### Calculated minimum direct gap and effective hole mass of crystals of three elements

This brief covers 10 crystals of three elements. Their minimum direct gap and effective hole mass, as listed in the table, were calculated with r2SCAN+rVV10 in VASP 6.6.1. All calculations start from geometries previously relaxed with r2SCAN+D3(BJ). Mean atomic mass is included as a quantity fixed by the formula, independent of the calculations.

```json
[
  {"crystal": "Bi6Te7Se2", "structure": "C2/m", "mean atomic mass (u)": 153.7, "minimum direct gap (eV)": 0.73, "hole mass (mₑ)": 0.2},
  {"crystal": "WAsBr", "structure": "P6_3mc", "mean atomic mass (u)": 112.9, "minimum direct gap (eV)": 1.15, "hole mass (mₑ)": 1.8},
  {"crystal": "W2SeS3", "structure": "Cm", "mean atomic mass (u)": 90.5, "minimum direct gap (eV)": 1.73, "hole mass (mₑ)": 0.7},
  {"crystal": "ZrIN", "structure": "Pmmn", "mean atomic mass (u)": 77.4, "minimum direct gap (eV)": 1.67, "hole mass (mₑ)": 0.4},
  {"crystal": "PtSn2S6", "structure": "C2/m", "mean atomic mass (u)": 69.4, "minimum direct gap (eV)": 1.74, "hole mass (mₑ)": 0.8},
  {"crystal": "MoSeS", "structure": "C2/m", "mean atomic mass (u)": 69.0, "minimum direct gap (eV)": 1.57, "hole mass (mₑ)": 0.8},
  {"crystal": "CdSnO2", "structure": "P4mm", "mean atomic mass (u)": 65.8, "minimum direct gap (eV)": 1.18, "hole mass (mₑ)": 0.7},
  {"crystal": "MgSnO2", "structure": "P4mm", "mean atomic mass (u)": 43.8, "minimum direct gap (eV)": 2.41, "hole mass (mₑ)": 1.6},
  {"crystal": "MgCu2F12", "structure": "P-4m2", "mean atomic mass (u)": 25.3, "minimum direct gap (eV)": 0.49, "hole mass (mₑ)": 1.9},
  {"crystal": "H4C8N", "structure": "P-1", "mean atomic mass (u)": 8.8, "minimum direct gap (eV)": 1.60, "hole mass (mₑ)": 2.9}
]
```

Of all entries, the effective hole mass is largest for H4C8N, at 2.9 mₑ, and smallest for Bi6Te7Se2, at 0.2 mₑ. In general, the mean atomic mass is lower where the effective hole mass is larger, although the trend is not strict. The tendency does not hold for WAsBr compared with CdSnO2. Although the effective hole mass of WAsBr is larger, 1.8 mₑ as opposed to 0.7 mₑ, its mean atomic mass of 112.9 u is higher than the 65.8 u of CdSnO2. Of the crystals listed, 3 contain selenium. Their mean effective hole mass is 0.6 mₑ, while that of the others is 1.4 mₑ.